Debye temperature, mean nearest-neighbour distance and Poisson's ratio in crystals that contain germanium

This table covers 10 crystals that contain germanium. For each, it gives the Debye temperature, mean nearest-neighbour distance and Poisson's ratio. We calculated them with MACE-MPA-0+D3(BJ) in MACE.

| crystal | structure | elastic Debye temperature (K) | mean nearest-neighbour distance (Å) | Poisson's ratio |
|---|---|---|---|---|
| HfSi2GeO8 | C2 | 293 | 1.669 | 0.08 |
| SiGe2PbN4O2 | P1 | 350 | 1.775 | 0.26 |
| SiGe2Sn3N8 | Pm | 389 | 1.865 | 0.38 |
| HfSiGe2N4O2 | P1 | 389 | 1.760 | 0.23 |
| Hf2GeN2O3 | Cmc2_1 | 408 | 1.990 | 0.29 |
| Zr3Hf3Ge2O16 | C2 | 423 | 1.950 | 0.37 |
| HfCd2GeO6 | R3 | 468 | 1.995 | 0.29 |
| Ca6SiGeO2 | Fm-3m | 475 | 2.553 | 0.20 |
| YScSiGeO7 | P1 | 513 | 1.774 | 0.32 |
| Zr3GeO8 | C2/m | 580 | 1.996 | 0.30 |

In most cases, a higher Debye temperature comes with a larger mean nearest-neighbour distance. YScSiGeO7 and Hf2GeN2O3 break the pattern. The Debye temperature is 513 K for YScSiGeO7 and 408 K for Hf2GeN2O3. The mean nearest-neighbour distance is 1.774 Å for YScSiGeO7 and 1.990 Å for Hf2GeN2O3, so that of YScSiGeO7 is smaller. Compare HfCd2GeO6 and Ca6SiGeO2. Their Debye temperature is almost equal, at 468 K and 475 K. Their mean nearest-neighbour distance differs, at 1.995 Å and 2.553 Å.